**Point defects in crystals that contain fluorine: outward shift of the neighbours and maximum shift of a host atom**

This page collects calculated outward shift of the neighbours and maximum shift of a host atom for 12 point defects in crystals that contain fluorine. The calculations used PBEsol as implemented in GPAW.

| crystal | crystal structure | defect | mean outward shift of neighbours (Å) | max. shift of a host atom (Å) |
|---|---|---|---|---|
| NaBF4 | Cmcm | Na vacancy, cell of 35 atoms | 0.046 | 0.08 |
| Mn3NiF8 | P2/m | Ni-on-Mn antisite (site 2 of 2), cell of 24 atoms | −0.071 | 0.09 |
| Cs2MnF6 | Fm-3m | Cs vacancy, cell of 35 atoms | 0.086 | 0.10 |
| SrF2 | I4/mmm | Sr vacancy, −2.25% biaxial strain in the (001) plane, cell of 23 atoms | 0.129 | 0.13 |
| CaF2 | fluorite | Ca vacancy, cell of 23 atoms | 0.145 | 0.15 |
| AlPbS2F | P4/mmm | Pb-on-S antisite, cell of 30 atoms | 0.178 | 0.18 |
| FeF3 | R-3c | Fe vacancy, cell of 31 atoms | 0.191 | 0.23 |
| K2AlF5 | P4/mmm | K vacancy, cell of 31 atoms | 0.090 | 0.23 |
| NiPtF6 | R-3 | Pt vacancy, cell of 31 atoms | 0.164 | 0.24 |
| K2NiF4 | I4/mmm | Ni vacancy, cell of 27 atoms | 0.251 | 0.35 |
| PbF2 | R-3m | Pb vacancy, −3% biaxial strain in the (111) plane, cell of 23 atoms | 0.389 | 0.41 |
| BaSnF4 | – | Ba vacancy, sheet, cell of 23 atoms | 0.378 | 1.08 |

At the two ends of the maximum shift of a host atom range are the Ba vacancy in BaSnF4, with 1.08 Å, and the Na vacancy in NaBF4, with 0.08 Å. Crystals with a larger outward shift of the neighbours mostly have a larger maximum shift of a host atom as well. The Ca vacancy in CaF2 and the K vacancy in K2AlF5 break the pattern. The Ca vacancy in CaF2 has the larger outward shift of the neighbours, 0.145 Å to 0.090 Å, but its maximum shift of a host atom is smaller, 0.15 Å to 0.23 Å.